Calculated mean nearest-neighbour distance, shear modulus and bulk modulus of crystals that contain tellurium

For 11 crystals that contain tellurium, the mean nearest-neighbour distance, shear modulus and bulk modulus were calculated with MACE-MPA-0. The calculations were run in MACE, and the results are collected in the table below. Unlike the other columns, the mean atomic mass comes from the formula alone.

| crystal | structure | mean nearest-neighbour distance (Å) | mean atomic mass (u) | shear modulus (GPa) | bulk modulus (GPa) |
|---|---|---|---|---|---|
| In2TeSe | Pmn2_1 | 2.74 | 109.1 | 9.8 | 18.6 |
| Ba2Te3 | I4_1md | 3.21 | 131.5 | 12.2 | 27.5 |
| ZnCoTe2 | P-4m2 | 2.56 | 94.9 | 20.2 | 42.0 |
| Pb6Te2Se3S | P3m1 | 3.14 | 147.3 | 21.4 | 42.0 |
| Zn12Te10SeS | P1 | 2.58 | 90.5 | 21.2 | 47.0 |
| Na8TeSeO10 | P1 | 2.08 | 27.5 | 34.6 | 51.7 |
| Zn5Te2SeS2 | C222 | 2.48 | 72.5 | 22.2 | 52.0 |
| Zn5Te2SeS2 | C222_1 | 2.48 | 72.5 | 22.2 | 52.2 |
| Y2Sc4As3Te3 | P-1 | 2.80 | 80.4 | 43.3 | 68.1 |
| Ti3CuAgP6TeO24 | R3 | 1.64 | 28.1 | 32.2 | 84.7 |
| MoTeO6 | P4/mmm | 1.92 | 39.9 | 106.8 | 165.4 |

The mean nearest-neighbour distance ranges from 1.64 Å for Ti3CuAgP6TeO24 to 3.21 Å for Ba2Te3. In general, the mean nearest-neighbour distance rises with the mean atomic mass, though not in every case. ZnCoTe2 and Y2Sc4As3Te3 run against this tendency. ZnCoTe2 has the higher mean atomic mass (94.9 u against 80.4 u), yet its mean nearest-neighbour distance is smaller (2.56 Å against 2.80 Å).